For 14 crystals of space group R-3m, we calculated the density and volume per atom with PBE, using VASP, and gathered the results in the table. The average atomic mass comes from the chemical formula rather than from the calculations.

\begin{tabular}{lrrr}
\hline
crystal & mean atomic mass (u) & density (g/cm³) & volume per atom (Å³) \\
\hline
Hf & 178.5 & 13.14 & 22.6 \\
Bi4Te3 & 174.1 & 8.02 & 36.0 \\
SiPbI2 & 122.3 & 6.23 & 32.6 \\
InSb3 & 120.0 & 7.16 & 27.8 \\
La3O2 & 89.7 & 4.02 & 37.0 \\
MgCd3Se4 & 84.7 & 6.46 & 21.8 \\
Zn4O & 55.5 & 6.76 & 13.6 \\
SrZr2O3 & 53.0 & 3.68 & 23.9 \\
Zr2F3 & 47.9 & 4.77 & 16.7 \\
ZrB3Se2 & 46.9 & 4.40 & 17.7 \\
Zr2H3 & 37.1 & 4.86 & 12.7 \\
Mg2PtB6 & 34.3 & 4.17 & 13.7 \\
NaLiCl2 & 25.2 & 2.10 & 19.9 \\
Al3H2 & 16.6 & 2.45 & 11.3 \\
\hline
\end{tabular}

No crystal in the table exceeds the volume per atom of La3O2, at 37.0 Å³, and none falls below that of Al3H2, at 11.3 Å³. A higher mean atomic mass mostly comes with a larger volume per atom. Not every crystal fits. Hf has a mean atomic mass of 178.5 u and La3O2 one of 89.7 u, so the mean atomic mass of Hf is higher. Yet the volume per atom of Hf is smaller: 22.6 Å³ against 37.0 Å³. Zn4O and NaLiCl2 break the pattern too: Zn4O has the higher mean atomic mass (55.5 u against 25.2 u), yet its volume per atom is smaller than that of NaLiCl2 (13.6 Å³ against 19.9 Å³).